A table of electron affinity, band gap and ionisation energy for films that contain nitrogen

Each row is one of 9 films that contain nitrogen, and the columns give its electron affinity, band gap and ionisation energy as calculated with r2SCAN using VASP 6.6.1. Before these calculations, the structures had been relaxed with a different method, PBEsol.

| crystal | crystal structure | film | electron affinity (eV) | band gap (eV) | ionisation energy (eV) |
|---|---|---|---|---|---|
| Sc2GaN3(001) | I4/mmm | 13.2 Å | 2.91 | 0.660 | 3.6 |
| AlGaInN3(100) | C2/m | 22.5 Å | 6.43 | 0.301 | 6.7 |
| Ge3N4(0001) | P6_3/m | 6.2 Å | 5.00 | 1.509 | 6.5 |
| YAlN2(11-20) | P3m1 | 6.9 Å | 1.64 | 2.006 | 3.6 |
| ScN(001) | rock salt | 9.0 Å | 3.25 | 0.379 | 3.6 |
| YScN2(110) | P4/mmm | 9.4 Å | 2.78 | 0.444 | 3.2 |
| Li2ZrN2(10-11) | P-3m1 | 7.5 Å | 2.12 | 1.306 | 3.4 |
| Sc2AlN3(100) | C2/m | 13.8 Å | 3.24 | 0.980 | 4.2 |
| YScAlN3(11-20) | P3m1 | 8.0 Å | 2.17 | 1.051 | 3.2 |

There is a clear tendency in the table. Crystals whose electron affinity is larger usually have an ionisation energy that is higher. YAlN2(11-20) and YScN2(110) break the rule: YScN2(110) has a larger electron affinity (2.78 eV against 1.64 eV) and still a lower ionisation energy (3.2 eV against 3.6 eV). Among these crystals, YAlN2(11-20) has the smallest electron affinity (1.64 eV) and AlGaInN3(100) the largest (6.43 eV).